Calculated Fermi velocity and mean nearest-neighbour distance of crystals of two elements

For 9 crystals of two elements, the Fermi velocity and mean nearest-neighbour distance come from calculations with SCAN+rVV10 in VASP 6.6.1. The table collects them. Unlike the other columns, the mean atomic mass was not calculated. It is taken from the formula.

```json
[
  {"crystal": "AsS", "structure": "rock salt", "mean atomic mass (u)": 53.49, "mean Fermi velocity (×10⁵ m/s)": 11.665, "mean nearest-neighbour distance (Å)": 2.65},
  {"crystal": "AsS", "structure": "NiAs type", "mean atomic mass (u)": 53.49, "mean Fermi velocity (×10⁵ m/s)": 9.364, "mean nearest-neighbour distance (Å)": 2.67},
  {"crystal": "WMo", "structure": "Cmmm", "mean atomic mass (u)": 139.90, "mean Fermi velocity (×10⁵ m/s)": 8.345, "mean nearest-neighbour distance (Å)": 2.72},
  {"crystal": "AsS", "structure": "zinc blende", "mean atomic mass (u)": 53.49, "mean Fermi velocity (×10⁵ m/s)": 7.343, "mean nearest-neighbour distance (Å)": 2.54},
  {"crystal": "AsS", "structure": "wurtzite", "mean atomic mass (u)": 53.49, "mean Fermi velocity (×10⁵ m/s)": 4.144, "mean nearest-neighbour distance (Å)": 2.28},
  {"crystal": "AuPt2", "structure": "I4/mmm", "mean atomic mass (u)": 195.71, "mean Fermi velocity (×10⁵ m/s)": 4.008, "mean nearest-neighbour distance (Å)": 2.75},
  {"crystal": "AgO", "structure": "P4_2/mmc", "mean atomic mass (u)": 61.93, "mean Fermi velocity (×10⁵ m/s)": 3.595, "mean nearest-neighbour distance (Å)": 2.12},
  {"crystal": "KN2", "structure": "I4/mmm", "mean atomic mass (u)": 22.37, "mean Fermi velocity (×10⁵ m/s)": 3.472, "mean nearest-neighbour distance (Å)": 1.68},
  {"crystal": "KO2", "structure": "I4/mmm", "mean atomic mass (u)": 23.70, "mean Fermi velocity (×10⁵ m/s)": 1.296, "mean nearest-neighbour distance (Å)": 1.76}
]
```

Of all crystals in the table, AsS (rock salt) has the highest Fermi velocity and KO2 the lowest. Crystals with a higher Fermi velocity mostly have a larger mean nearest-neighbour distance as well. An exception to the trend: AsS (rock salt) has a higher Fermi velocity than AuPt2 (11.665 ×10⁵ m/s against 4.008 ×10⁵ m/s), but a smaller mean nearest-neighbour distance (2.65 Å against 2.75 Å). Of the crystals in the table, 4 contain sulfur. They average 8.129 ×10⁵ m/s in Fermi velocity. The remaining crystals average 4.143 ×10⁵ m/s.